**Crystals that contain caesium: mean nearest-neighbour distance, formation energy and band gap**

Listed below are 6 crystals that contain caesium together with their mean nearest-neighbour distance, formation energy and band gap, each obtained from an optB88-vdW calculation in CP2K.

```
crystal	mean nearest-neighbour distance (Å)	formation energy (eV/atom)	band gap (eV)
Cs2Pt3S4 (Fmmm)	2.67	-0.8722	1.5
CsSnICl2 (P4/mmm)	3.12	-1.5202	0.6
Cs2SnBr6 (Fm-3m)	2.95	-1.6282	0.8
Cs2SnBr4Cl2 (I4/mmm)	2.87	-1.6747	1.0
CsKNaYCl6 (F-43m)	2.85	-2.4122	5.0
CsRbNaYCl6 (F-43m)	2.86	-2.4393	5.1
```

- At 3.12 Å, the mean nearest-neighbour distance of CsSnICl2 exceeds that of every other entry, and at 2.67 Å, the mean nearest-neighbour distance of Cs2Pt3S4 is below all the rest.
- As a rule, though not without exceptions, the crystals with a larger band gap are those with a smaller mean nearest-neighbour distance.
- An exception is CsRbNaYCl6 compared with Cs2Pt3S4: although the band gap of CsRbNaYCl6 is larger (5.1 eV against 1.5 eV), its mean nearest-neighbour distance is larger (2.86 Å against 2.67 Å).